# Formation energy, lattice parameter a and maximum atomic spin moment of crystals of space group P4/mbm that contain osmium

The table lists 6 crystals of space group P4/mbm that contain osmium with their formation energy, lattice parameter a and maximum atomic spin moment. All values were calculated with PBE+U in VASP.

```
crystal	formation energy (eV/atom)	a (Å)	max. spin moment of an atom (μB)
Gd2Al2Ga8Os3	-0.40	8.915	6.9
Eu2Al10Os3	-0.36	8.937	6.7
Eu2Ga10PtOs2	-0.39	8.955	6.7
Eu2Ga10Os3	-0.26	8.978	6.7
Eu2Ga10RuOs2	-0.29	8.980	6.7
Eu2Tl10Os3	0.39	10.422	6.7
```

The lattice parameter a and the formation energy tend to rise together. A larger lattice parameter a usually comes with a higher formation energy. Eu2Al10Os3 and Eu2Ga10PtOs2 are a counterexample. With 8.955 Å against 8.937 Å, Eu2Ga10PtOs2 has the larger lattice parameter a. But its formation energy is lower: −0.39 eV/atom, against −0.36 eV/atom for Eu2Al10Os3.